Crystals that contain hafnium: calculated density, formation energy and mean nearest-neighbour distance

This table covers 15 crystals that contain hafnium. The columns give density, formation energy and mean nearest-neighbour distance, calculated with HSE06 using the unnamed plane-wave code. The formula of each crystal fixes its mean atomic mass. The calculations play no part in it. These results do not tell us whether every crystal here can be made. Some of them exist only on paper.

```
crystal	structure	density (g/cm³)	formation energy (eV/atom)	mean nearest-neighbour distance (Å)	mean atomic mass (u)
Hf5Se4	I4/m	10.515	-1.0465	2.7493	134
HfTaMo4	Cmmm	12.373	-0.1310	2.7277	124
HfTi2Te3	P-62c	8.396	-0.7496	2.8007	110
Hf2TiN	Cmmm	10.588	-0.8343	2.1692	105
HfMoSi	P-62m	10.226	-0.6680	2.6179	101
Hf4C3O	R-3m	12.832	-1.4472	2.2621	96
Hf2AlSi2	Immm	8.765	-0.6856	2.5598	88
Zr2HfAlN	Cmcm	7.793	-1.0645	2.3775	80
Hf3TiN4	P4/mmm	11.951	-1.7542	2.1864	80
Hf2Co4Si3Ge	Amm2	9.402	-0.5288	2.3358	75
HfTi2TaN4	Pmm2	10.405	-1.5698	2.1481	64
HfTiCN	P4mm	9.559	-1.4109	2.1797	63
HfTi2AlN	Cmcm	7.148	-1.0502	2.2472	63
HfTi2MoN4	Pmm2	8.850	-1.3688	2.1282	53
Zr2HfTiO8	Cmm2	6.154	-3.4527	2.0172	45
```

The highest formation energy belongs to HfTaMo4. The lowest belongs to Zr2HfTiO8. As a tendency, a larger mean nearest-neighbour distance goes with a higher formation energy. The tendency does not hold for Hf5Se4 and Hf2Co4Si3Ge. Hf5Se4 has a larger mean nearest-neighbour distance (2.7493 Å vs. 2.3358 Å). Its formation energy is nonetheless lower (−1.0465 eV/atom vs. −0.5288 eV/atom).